Here we look at 6 crystals that contain carbon. For each one, the refractive index, density and mean nearest-neighbour distance were calculated with PBEsol, using the unnamed plane-wave code.

```
crystal    structure  long-wavelength refractive index  density (g/cm³)  mean nearest-neighbour distance (Å)
HfSi4C5          I-4                              3.10              5.2                               1.9147
CO2           P6_222                              1.82              3.0                               1.3865
ThCN            C2/m                              2.75              8.7                               1.9809
Zn2CdC3N6       C2/m                              2.21              4.5                               1.4812
GeC             P3m1                              2.84              5.9                               1.9748
CN              Pnnm                              2.30              3.5                               1.4255
```

Of the crystals in the table, ThCN has the highest density, at 8.7 g/cm³, and CO2 has the lowest, at 3.0 g/cm³. The ranking by mean nearest-neighbour distance matches the ranking by density exactly. Two crystals can share nearly the same mean nearest-neighbour distance and still differ in density: ThCN has 1.9809 Å and 8.7 g/cm³, while GeC has 1.9748 Å and 5.9 g/cm³.